### The density and volume per atom of crystals of space group Pm-3n

For 8 crystals of space group Pm-3n, the density and volume per atom were calculated with WC in GPAW 26.7.0. The values are collected in the following table.

```
crystal  density (g/cm³)  volume per atom (Å³)
Al3Sn               4.20                 19.72
Zr3Al               6.07                 20.55
Zr3Sn               7.55                 21.59
Ti3Au               8.77                 16.11
Mo3Si               9.07                 14.45
Nb3Sb               9.25                 17.97
Ta3Al              13.75                 17.20
Re3Si              17.18                 14.17
```

In general, a larger volume per atom goes with a lower density, although the trend is not strict. The trend does not hold for Zr3Sn and Al3Sn. Although the volume per atom of Zr3Sn is larger, at 21.59 Å³ compared with 19.72 Å³, its density is higher: 7.55 g/cm³ against 4.20 g/cm³.

Density equals mean atomic mass over volume per atom, so the heavier atoms of Zr3Sn, 98.1 u on average against 49.9 u for Al3Sn, make it the denser crystal despite its larger volume per atom. With a volume per atom of 14.45 Å³ for Mo3Si and 14.17 Å³ for Re3Si, the two crystals are almost equal in this respect. Their density, however, is 9.07 g/cm³ and 17.18 g/cm³. The volume per atom ranges from 14.17 Å³ for Re3Si to 21.59 Å³ for Zr3Sn.